Density of states near the Fermi level, volume per atom and formation energy across a set of crystals that contain platinum

VASP was used with PBEsol to calculate density of states near the Fermi level, volume per atom and formation energy. The calculations cover 9 crystals that contain platinum. The table below gives the results. The mean atomic mass is fixed by the composition. The calculations play no part in it.

```
crystal,DOS within 0.2 eV of the Fermi level (states/eV per atom),volume per atom (Å³),formation energy (eV/atom),mean atomic mass (u)
PtTe (NiAs type),0.55,21.378,-0.214,161.3
Zn3Pt3Sn2 (R3m),0.30,18.815,-0.200,127.3
ZnAlPt (half-Heusler),0.39,16.955,-0.593,95.8
Zn3Pt3Sn2 (Pm),0.32,16.890,-0.380,127.3
PtRh7 (Fmm2),1.69,13.737,0.043,114.4
FeNiPdPt (P2/m),0.99,13.132,-0.050,104.0
Co2PdPtSi4 (Pm),0.27,12.981,-0.688,66.5
BaPt3O6 (Cmmm),0.31,12.939,-0.994,81.9
Co6NiPt (P4/mmm),1.11,11.048,-0.012,75.9
```

The formation energy ranges from -0.994 eV/atom for BaPt3O6 to 0.043 eV/atom for PtRh7. Crystals with a higher formation energy mostly have a higher density of states near the Fermi level as well. Compare Zn3Pt3Sn2 (R3m) with ZnAlPt. The formation energy is -0.200 eV/atom for Zn3Pt3Sn2 (R3m) and -0.593 eV/atom for ZnAlPt, so it is higher for Zn3Pt3Sn2 (R3m). The density of states near the Fermi level is 0.30 states/eV per atom for Zn3Pt3Sn2 (R3m) and 0.39 states/eV per atom for ZnAlPt, which is lower for Zn3Pt3Sn2 (R3m).